The following table gives mean nearest-neighbour distance, band gap and density for 15 crystals of space group P2/c. The values were obtained from PBEsol calculations performed with VASP 6.6.1.

| crystal | mean nearest-neighbour distance (Å) | band gap (eV) | density (g/cm³) |
|---|---|---|---|
| Ag2Au2Pt | 2.822 | 0.000 | 16.39 |
| ZnPdPb8 | 2.870 | 0.000 | 11.10 |
| Hf2N2O | 2.075 | 1.981 | 10.88 |
| In2AuSb2 | 2.850 | 0.000 | 9.12 |
| BiSb | 2.966 | 0.000 | 8.49 |
| AgAuTe4 | 2.700 | 0.000 | 8.39 |
| AlAgW2O8 | 1.874 | 1.996 | 7.66 |
| GaInAg2O4 | 2.045 | 0.382 | 7.29 |
| TaVBi2O8 | 1.879 | 2.533 | 7.21 |
| GeSnO4 | 1.912 | 1.535 | 6.70 |
| AlAgTe2O8 | 1.922 | 0.000 | 6.17 |
| LaNbO4 | 1.994 | 3.366 | 6.07 |
| LaScAg2O4 | 2.085 | 2.486 | 5.98 |
| Sc3InN4 | 2.211 | 1.018 | 5.50 |
| NaMnO2 | 2.013 | 1.258 | 4.29 |

As a rule, though not without exception, the crystals with a larger band gap show a smaller mean nearest-neighbour distance. LaScAg2O4 and AlAgTe2O8 run against this tendency. The band gap of LaScAg2O4 is larger (2.486 eV against 0.000 eV), yet its mean nearest-neighbour distance is larger (2.085 Å against 1.922 Å). In terms of mean nearest-neighbour distance, BiSb (2.966 Å) and AlAgW2O8 (1.874 Å) mark the two ends of the range.